### Calculated maximum gap near the Fermi level and defect formation energy of point defects in crystals that contain molybdenum

Each row is one of 11 point defects in crystals that contain molybdenum. The columns give the maximum gap near the Fermi level and defect formation energy. These were calculated in GPAW 26.7.0 with PBE+D3(BJ).

| crystal | crystal structure | defect | max. gap near the Fermi level (eV) | defect formation energy (eV) |
|---|---|---|---|---|
| MoS2 | P6_3/mmc | S-on-Mo antisite, cell of 24 atoms | 0.2 | 2.8 |
| WMo3Se2S6 | P3m1 | S vacancy (site 5 of 6), cell of 35 atoms | 0.3 | 3.3 |
| Mo2SeS3 | P3m1 | O interstitial, cell of 25 atoms | 0.4 | 1.5 |
| W2MoS6 | Cm | S vacancy (site 5 of 6), cell of 26 atoms | 0.4 | 3.3 |
| WMoTe2S2 | P3m1 | Te-on-S antisite (next to 3 Mo), cell of 24 atoms | 0.4 | 1.2 |
| Mo4TeSe3S4 | P3m1 | Se vacancy (site 1 of 3), cell of 35 atoms | 0.4 | 2.9 |
| Mo2TeSeS2 | P3m1 | S-on-Se antisite, −3% biaxial strain in the (0001) plane, cell of 24 atoms | 0.5 | -0.5 |
| Mo4Se3S5 | P3m1 | Se-on-S antisite (site 5 of 5), cell of 36 atoms | 0.6 | 0.5 |
| WMoSe3S | P3m1 | Se-on-S antisite, cell of 24 atoms | 0.7 | 0.6 |
| WMoSe2S2 | Pm | Mo-on-W antisite (next to 4 S and 2 Se), cell of 24 atoms | 0.7 | -0.2 |
| W3MoS8 | P-6m2 | Mo-on-W antisite (site 1 of 2), cell of 48 atoms | 0.8 | -0.2 |

The maximum gap near the Fermi level ranges from 0.2 eV for the S-on-Mo antisite in MoS2 to 0.8 eV for the Mo-on-W antisite in W3MoS8. Crystals with a larger maximum gap near the Fermi level mostly have a lower defect formation energy. Compare the S vacancy in W2MoS6 and the S-on-Mo antisite in MoS2. The S vacancy in W2MoS6 has a larger maximum gap near the Fermi level, 0.4 eV against 0.2 eV. Yet its defect formation energy is higher, 3.3 eV against 2.8 eV. A further exception is the Se-on-S antisite in WMoSe3S compared with the S-on-Se antisite in Mo2TeSeS2. The maximum gap near the Fermi level of the Se-on-S antisite in WMoSe3S is larger, 0.7 eV compared with 0.5 eV. Yet its defect formation energy, 0.6 eV, is higher than the -0.5 eV of the S-on-Se antisite in Mo2TeSeS2.

All defects are neutral. Atoms are exchanged with the pure elements.